### Crystals of space group I4/mmm, elastic constant C33, mean nearest-neighbour distance, elastic constant C13 and shear modulus

The data set covers 8 crystals of space group I4/mmm. For each of them the table gives the elastic constant C33, mean nearest-neighbour distance, elastic constant C13 and shear modulus, calculated with PET-OMat-S in UPET 0.3.1.

| crystal | C33 (GPa) | mean nearest-neighbour distance (Å) | C13 (GPa) | shear modulus (GPa) |
|---|---|---|---|---|
| Ta2Nb2C3 | 481 | 2.18 | 143 | 144.4 |
| Zr4CN3 | 471 | 2.30 | 111 | 147.5 |
| YSc4N5 | 362 | 2.23 | 93 | 140.3 |
| TaBe12 | 271 | 2.16 | 57 | 142.3 |
| YAl8Co4 | 264 | 2.56 | 50 | 81.5 |
| NiAgRu2 | 249 | 2.62 | 171 | 60.0 |
| Cu8Pt | 190 | 2.54 | 132 | 51.4 |
| BaCu2S2 | 117 | 2.58 | 44 | 32.1 |

Of all the crystals here, Ta2Nb2C3 has the highest elastic constant C33 (481 GPa) and BaCu2S2 the lowest elastic constant C33 (117 GPa). I see a tendency for crystals with a higher shear modulus to have a higher elastic constant C33 too, with some exceptions. Compare Zr4CN3 with Ta2Nb2C3. With 147.5 GPa against 144.4 GPa, Zr4CN3 has a higher shear modulus, yet its elastic constant C33 of 471 GPa is lower than the 481 GPa of Ta2Nb2C3. The shear modulus hardly differs between Ta2Nb2C3 and TaBe12, at 144.4 GPa and 142.3 GPa, yet the elastic constant C33 is 481 GPa for Ta2Nb2C3 and 271 GPa for TaBe12.